Table of calculated maximum zone-centre phonon frequency without LO shift, bulk modulus and mean nearest-neighbour distance: crystals of space group P4/mmm

The table below lists the maximum zone-centre phonon frequency without LO shift, bulk modulus and mean nearest-neighbour distance of 20 crystals of space group P4/mmm. All values were calculated with HSE06 in the unnamed code.

```
crystal,"max. phonon at Γ, no LO shift (cm⁻¹)",bulk modulus (GPa),mean nearest-neighbour distance (Å)
Y3Zn2Ag,147.7,63.3,3.11
Y3Zn2Cu,154.1,63.1,3.06
CdGeSe2,154.2,66.4,2.82
Y3Zn2Au,157.2,69.3,3.09
Y3Zn2Pd,170.5,68.7,3.06
In4NiPd,181.5,88.6,2.69
NbAu3,198.7,165.1,2.89
ScZnAu6,199.8,130.3,2.88
TiAlAg2,232.7,104.6,2.80
NbNi2Rh,248.4,246.9,2.59
Nb5WMo4,269.0,240.2,2.77
TiAlCu2,275.3,125.2,2.60
TaW2Mo3,276.1,289.8,2.73
NbWMo2,279.8,273.1,2.75
Ti2GaMo,312.4,154.2,2.72
Al3NiAg2,333.4,109.4,2.64
Pd4SiGe,359.7,159.2,2.47
Al4Ni3Ag,372.0,150.8,2.50
Al3Cu2Ru,407.7,147.9,2.56
Ca2Ti2O5,560.4,157.1,2.09
```

At the upper end of the maximum zone-centre phonon frequency without LO shift values is Ca2Ti2O5, with 560.4 cm⁻¹. At the lower end is Y3Zn2Ag, with 147.7 cm⁻¹. In most cases, a larger mean nearest-neighbour distance goes together with a lower maximum zone-centre phonon frequency without LO shift. One exception: Nb5WMo4 has a larger mean nearest-neighbour distance than In4NiPd (2.77 Å against 2.69 Å), while the maximum zone-centre phonon frequency without LO shift of Nb5WMo4 is higher (269.0 cm⁻¹ against 181.5 cm⁻¹). The mean maximum zone-centre phonon frequency without LO shift is 157.4 cm⁻¹ for the 4 crystals that contain yttrium, and 291.3 cm⁻¹ for all the others.